The table below lists longitudinal speed of sound, minimum direct gap and bulk modulus for 9 crystals of space group Imm2. All values were calculated with GFN1-xTB in tblite.

```json
[
  {"crystal": "Si4Ge5Sn", "longitudinal speed of sound (km/s)": 5.4, "minimum direct gap (eV)": 0.281, "bulk modulus (GPa)": 74.9},
  {"crystal": "Si8GeC", "longitudinal speed of sound (km/s)": 8.0, "minimum direct gap (eV)": 0.181, "bulk modulus (GPa)": 101.2},
  {"crystal": "B3AsP2", "longitudinal speed of sound (km/s)": 9.4, "minimum direct gap (eV)": 2.589, "bulk modulus (GPa)": 158.6},
  {"crystal": "SiC", "longitudinal speed of sound (km/s)": 10.9, "minimum direct gap (eV)": 1.121, "bulk modulus (GPa)": 186.9},
  {"crystal": "Si4SnC5", "longitudinal speed of sound (km/s)": 9.2, "minimum direct gap (eV)": 1.868, "bulk modulus (GPa)": 194.6},
  {"crystal": "B3P2N", "longitudinal speed of sound (km/s)": 11.9, "minimum direct gap (eV)": 2.409, "bulk modulus (GPa)": 207.9},
  {"crystal": "B5As2N3", "longitudinal speed of sound (km/s)": 10.3, "minimum direct gap (eV)": 1.363, "bulk modulus (GPa)": 242.1},
  {"crystal": "B3PN2", "longitudinal speed of sound (km/s)": 13.3, "minimum direct gap (eV)": 3.877, "bulk modulus (GPa)": 271.8},
  {"crystal": "SiC3", "longitudinal speed of sound (km/s)": 13.5, "minimum direct gap (eV)": 1.371, "bulk modulus (GPa)": 300.6}
]
```

- Crystals with a higher longitudinal speed of sound mostly have a higher bulk modulus as well.
- The trend fails for B3AsP2 and Si4SnC5. Of the two, B3AsP2 has the higher longitudinal speed of sound, at 9.4 km/s against 9.2 km/s. Yet its bulk modulus of 158.6 GPa is lower than the 194.6 GPa of Si4SnC5.
- The longitudinal speed of sound ranges from 5.4 km/s for Si4Ge5Sn to 13.5 km/s for SiC3.
- For crystals that contain nitrogen (3 of them), the average longitudinal speed of sound is 11.8 km/s. For the others it is 9.4 km/s.